**Results for crystals of space group P-4m2: minimum direct gaps**

The following table holds minimum direct gaps of 16 crystals of space group P-4m2, as computed with G0W0@PBEsol in VASP. Before these calculations, another method, r2SCAN, relaxes the crystal structures. We take the mean atomic mass from the formula, not from the calculations.

| crystal | minimum direct gap (eV) | mean atomic mass (u) |
|---|---|---|
| GaBN2 | 4.873 | 27.14 |
| ScNbO4 | 3.441 | 33.64 |
| LaNbO4 | 3.281 | 49.30 |
| Mg3CdO4 | 3.225 | 31.17 |
| YGaN2 | 2.549 | 46.66 |
| PtSnS4 | 2.281 | 73.67 |
| HfSnS4 | 2.022 | 70.91 |
| GaAlAs2 | 1.891 | 61.64 |
| Ga2AsP | 1.802 | 61.34 |
| InBN2 | 1.572 | 38.41 |
| GaInP2 | 1.508 | 61.62 |
| TiSnS4 | 1.448 | 49.14 |
| AlInAs2 | 1.344 | 72.91 |
| B2PN | 1.327 | 16.65 |
| GaBAs2 | 1.207 | 57.59 |
| Zn3CdO4 | 1.023 | 46.57 |

GaBN2 has the largest minimum direct gap in the table, at 4.873 eV, and Zn3CdO4 the smallest, at 1.023 eV. For this set, knowing the mean atomic mass tells us little about the minimum direct gap. LaNbO4 and TiSnS4 have nearly the same mean atomic mass (49.30 u and 49.14 u), but their minimum direct gap differs clearly: 3.281 eV against 1.448 eV.